Crystals that contain vanadium and their maximum atomic spin moments

We use SIESTA with LDA to calculate the maximum atomic spin moments of 20 crystals that contain vanadium. The table shows the results. We obtain the mean atomic mass from the formula, not from the calculations. The calculations leave open whether each crystal can be made. Some of them are known only on paper.

| crystal | structure | mean atomic mass (u) | max. spin moment of an atom (μB) |
|---|---|---|---|
| VPt2Te6 | C2/m | 134.1 | 1.724 |
| VO2 | C2/m | 27.6 | 1.006 |
| NbVCr2O8 | Pmmm | 31.3 | 2.273 |
| Mg2VO4 | spinel | 23.4 | 0.912 |
| Hf3VCN3 | Amm2 | 80.1 | 0.105 |
| HfVO4 | I-4m2 | 48.9 | 0.876 |
| TaVW2S8 | Pmm2 | 71.3 | 0.003 |
| VWSe2S2 | P3m1 | 76.1 | 0.003 |
| VSiO4 | I4_1md | 23.8 | 0.969 |
| V3Se4 | C2/m | 67.0 | 1.712 |
| VFe3 | Cu3Au type | 54.6 | 0.871 |
| Ti2NbVO8 | Pmmm | 30.6 | 1.130 |
| Nb3VO8 | Cmmm | 38.1 | 1.480 |
| HfV2WO8 | Pmmm | 49.4 | 1.561 |
| VPt2Se6 | C2/m | 101.7 | 1.358 |
| VMn2Si | Heusler | 47.2 | 0.000 |
| VPtS4 | P2/m | 62.4 | 1.044 |
| TaVO4 | Cmmm | 49.3 | 1.569 |
| VCrTe4 | P2/m | 102.2 | 2.547 |
| VSbTe4 | P-6m2 | 113.9 | 0.862 |

We find no clear connection between the mean atomic mass and the maximum atomic spin moment of these crystals. VCrTe4 has the largest maximum atomic spin moment in the table (2.547 μB), and VMn2Si has the smallest maximum atomic spin moment (0.000 μB).

For the maximum atomic spin moment, we find a mean of 0.350 μB among the 3 crystals that contain sulfur and a mean of 1.233 μB among the others. The mean atomic mass is almost the same for VPt2Se6 (101.7 u) and VCrTe4 (102.2 u). Their maximum atomic spin moments, 1.358 μB and 2.547 μB, are clearly different.